The following table summarises calculated volume per atom and Poisson's ratio for 16 crystals that contain bismuth, obtained with PET-MAD-S 1.6 in UPET.

```
crystal             volume per atom (Å³)  Poisson's ratio
MgSn2Bi2 (R-3m)                   30.062           0.2809
GeBiTe2 (P2/m)                    30.746           0.3431
Ga3BiN4 (Pm)                      13.281           0.3966
InCuPdBi (P3m1)                   20.450           0.3846
AlInBi2 (R3m)                     35.198           0.2770
AlGaBiN (Pmm2)                    19.376           0.3297
Cd2Sn2BiSb3 (C2)                  35.647           0.3069
MgSnBi2 (R3m)                     37.455           0.3516
AlGa2BiAs2 (I-4m2)                25.685           0.2446
LiBiF6 (R-3)                      13.173           0.1180
Sn2Bi2Te5 (Cm)                    35.450           0.2937
K2ZnCdBi2 (P-6m2)                 34.696           0.2106
Li2LuBiS4 (C2/m)                  20.399           0.2416
Ga6Bi5Sb (Cm)                     31.586           0.2581
Ba2Ag2BiSb (P-6m2)                32.524           0.2145
AuPdSn6Bi2 (P2)                   26.101           0.3692
```

The Poisson's ratio ranges from 0.1180 for LiBiF6 to 0.3966 for Ga3BiN4. Within this set, the volume per atom of a crystal gives little indication of its Poisson's ratio. The volume per atom is nearly identical for AlGa2BiAs2 and AuPdSn6Bi2, at 25.685 Å³ and 26.101 Å³, but their Poisson's ratio differs markedly, being 0.2446 and 0.3692 respectively.